Exercise: elastic constant C12 and transverse speed of sound for a set of elemental crystals

The table below lists the elastic constant C12 and transverse speed of sound of 10 elemental crystals, all calculated with LDA in VASP.

```
crystal  structure  C12 (GPa)  transverse speed of sound (km/s)
Sn         diamond       34.6                              2.01
Ge           Pm-3m       36.6                              2.07
Se          P3_121       15.2                              2.10
S           P3_221        9.2                              2.11
Se          P3_221       14.7                              2.11
Al             hcp       62.9                              2.82
Sc             fcc       48.5                              2.88
Ru             hcp      227.0                              4.14
Si         diamond       64.0                              5.17
C          diamond      149.7                             12.24
```

As a general tendency, where the elastic constant C12 is higher, the transverse speed of sound is higher too. This does not hold for every pair. Although the elastic constant C12 of Sn (34.6 GPa) is higher than that of S (9.2 GPa), the transverse speed of sound of Sn is lower: 2.01 km/s against 2.11 km/s. Likewise, Ge has a higher elastic constant C12 than Se (P3_221) (36.6 GPa and 14.7 GPa respectively), while its transverse speed of sound is lower (2.07 km/s and 2.11 km/s). The transverse speed of sound is highest for C (12.24 km/s) and lowest for Sn (2.01 km/s).